# Calculated layer spacing and energy above the bulk of sheets that contain chlorine

The layer spacing and energy above the bulk of 14 sheets that contain chlorine are listed below. They were computed with SevenNet, using SevenNet-l3i5+D3(BJ).

| crystal | form | layer spacing (Å) | energy above the bulk (J/m²) |
|---|---|---|---|
| In2NCl | 2 layers | 5.435 | 0.403 |
| MgCl2 | 4 layers | 5.718 | 0.203 |
| CuHClF | 2 layers | 5.745 | 0.578 |
| CdCl2 | 2 layers | 5.810 | 0.203 |
| Hf2PS2Cl | 4 layers | 5.897 | 0.386 |
| LiBiCl4 | 2 layers | 5.929 | 0.169 |
| BiTeCl | 2 layers | 6.277 | 0.275 |
| Cd2I3Cl | 3 layers | 6.786 | 0.197 |
| GaTeCl | 3 layers | 7.336 | 0.232 |
| InBiPCl | 3 layers | 7.550 | 0.595 |
| Re3Se4Cl | 2 layers | 8.029 | 0.426 |
| ZrNCl | 2 layers | 9.213 | 0.310 |
| Zr2BrN2Cl | 3 layers | 9.456 | 0.295 |
| Bi2PICl2 | 2 layers | 10.844 | 0.336 |

The layer spacing of Bi2PICl2 is 10.844 Å, the largest in the table. The layer spacing of In2NCl is 5.435 Å, the smallest. For these crystals, the energy above the bulk and the layer spacing appear unrelated.